**Calculated density, volume per atom and formation energy of crystals of space group I4mm**

This table holds calculated density, volume per atom and formation energy for 10 crystals of space group I4mm. The method is LDA, and the program is CP2K 2026.2. The mean atomic mass is not a calculated result. It follows from the formula. LDA usually gives volumes slightly smaller than measured, and so densities slightly too high.

| crystal | density (g/cm³) | mean atomic mass (u) | volume per atom (Å³) | formation energy (eV/atom) |
|---|---|---|---|---|
| YScGaN3 | 5.789 | 40.93 | 11.741 | -1.511 |
| ZrTiSn2O6 | 6.055 | 47.25 | 12.957 | -2.596 |
| CdSnO2 | 6.254 | 65.78 | 17.466 | -1.282 |
| YScBN3 | 4.567 | 31.12 | 11.314 | -1.069 |
| YScInN3 | 6.448 | 48.45 | 12.478 | -1.474 |
| YScAlN3 | 4.939 | 33.81 | 11.367 | -1.830 |
| LaMgScO4 | 5.442 | 38.88 | 11.864 | -3.197 |
| LaScZnO4 | 6.097 | 44.75 | 12.187 | -2.820 |
| Ge4SnTe2S3 | 5.525 | 76.06 | 22.861 | -0.203 |
| Mg3PbO4 | 4.449 | 43.01 | 16.054 | -2.019 |

The volume per atom is largest for Ge4SnTe2S3, at 22.861 Å³, and smallest for YScBN3, at 11.314 Å³. Crystals with a higher mean atomic mass mostly have a larger volume per atom as well. Against this tendency, the mean atomic mass of YScInN3 exceeds that of Mg3PbO4 (48.45 u against 43.01 u), while its volume per atom is smaller: 12.478 Å³ against 16.054 Å³.